### Calculated Fermi velocity and density of states near the Fermi level of crystals of three elements

The following table contains the Fermi velocity and density of states near the Fermi level of 11 crystals of three elements. None of the values are measured. They were obtained from calculations with rSCAN in GPAW 26.7.0. The crystal structures were relaxed beforehand with a different method, PBE. The mean atomic mass needs no calculation, since it is determined by the formula of each crystal.

| crystal | structure | mean atomic mass (u) | mean Fermi velocity (×10⁵ m/s) | DOS within 0.2 eV of the Fermi level (states/eV per atom) |
|---|---|---|---|---|
| AgAuO | half-Heusler | 107 | 1.411 | 0.77 |
| NbVC2 | P-6m2 | 42 | 4.508 | 0.57 |
| TaVC2 | P-6m2 | 64 | 4.623 | 0.55 |
| Cr2AsP | P-6m2 | 52 | 4.470 | 0.53 |
| Ti2SiGe | Pmmm | 49 | 3.885 | 0.53 |
| VWC2 | P-6m2 | 65 | 4.779 | 0.51 |
| In2SbP | R-3m | 96 | 8.062 | 0.45 |
| Ga2SbP | R-3m | 73 | 9.387 | 0.42 |
| Sb2AsP | P-4m2 | 87 | 7.552 | 0.39 |
| InAuO | P4/mmm | 109 | 5.529 | 0.27 |
| Li2CuGe | F-43m | 38 | 9.466 | 0.26 |

The values of Fermi velocity span the interval between AgAuO, at 1.411 ×10⁵ m/s, and Li2CuGe, at 9.466 ×10⁵ m/s. As a rule, though not without exceptions, the crystals whose density of states near the Fermi level is higher are those whose Fermi velocity is lower. A case that does not fit is that of NbVC2 and Ti2SiGe. The density of states near the Fermi level is 0.57 states/eV per atom for NbVC2 and 0.53 states/eV per atom for Ti2SiGe, and the Fermi velocity is 4.508 ×10⁵ m/s and 3.885 ×10⁵ m/s, so the crystal with the higher density of states near the Fermi level here has the higher Fermi velocity. The 3 crystals that contain antimony have a mean Fermi velocity of 8.334 ×10⁵ m/s, compared with 4.834 ×10⁵ m/s for the others.